## Crystals of space group P2 that contain oxygen: mean nearest-neighbour distance, band gap and lattice parameter b

Calculated values of mean nearest-neighbour distance, band gap and lattice parameter b are tabulated for 6 crystals of space group P2 that contain oxygen. The method is PBEsol and the program Quantum ESPRESSO 7.5.

```
crystal	mean nearest-neighbour distance (Å)	band gap (eV)	b (Å)
CdCuW2O8	1.889	0.00	5.8755
Ge3SnO8	1.887	1.64	5.4447
ScTaNbAlO8	1.917	3.32	5.5766
La2TaNbO8	2.000	3.49	5.6647
Y2TaNbO8	1.972	3.57	5.4038
Sc2TaNbO8	1.947	3.72	5.6665
```

The largest lattice parameter b belongs to CdCuW2O8 (5.8755 Å) and the smallest to Y2TaNbO8 (5.4038 Å). The lattice parameter b and the band gap appear unrelated for these crystals. No monotonic trend in the lattice parameter b appears down the group in Sc2TaNbO8 5.6665 Å, Y2TaNbO8 5.4038 Å, La2TaNbO8 5.6647 Å. With PBEsol, calculated band gaps tend to come out smaller than those measured. Calculations of this kind do not show whether all of these crystals can be made, and some exist only on paper.